### Crystals of space group R3m: formation energies

Below are the formation energies of 10 crystals of space group R3m. The values come from PBE calculations done in Quantum ESPRESSO 7.5, not from measurement. Unlike the other columns, the mean atomic mass is simply worked out from the formula.

| crystal | mean atomic mass (u) | formation energy (eV/atom) |
|---|---|---|
| MgSn7O8 | 61.5 | -1.13 |
| Hf3Ta2Nb2N7 | 84.4 | -1.28 |
| ZrTi2Cr2N5 | 36.1 | -1.19 |
| ZrHfW3Mo | 152.9 | -0.16 |
| MgZn4Te5 | 92.4 | -0.55 |
| Ga7As5P2 | 66.0 | -0.36 |
| NiAgAsI | 92.1 | 0.03 |
| Fe3PO7 | 28.2 | -1.50 |
| LiCrSeS | 42.5 | -0.91 |
| Al4GaSb2As3 | 64.6 | -0.32 |

At the top of the range in formation energy sits NiAgAsI with 0.03 eV/atom, and at the bottom Fe3PO7 with -1.50 eV/atom. In most cases, the crystal with the higher formation energy also has the higher mean atomic mass. Compare LiCrSeS and Hf3Ta2Nb2N7: LiCrSeS has a higher formation energy, -0.91 eV/atom against -1.28 eV/atom, and still its mean atomic mass of 42.5 u is lower than the 84.4 u of Hf3Ta2Nb2N7. For the 3 entries that contain arsenic, the formation energy averages -0.22 eV/atom. The remaining entries average -0.96 eV/atom.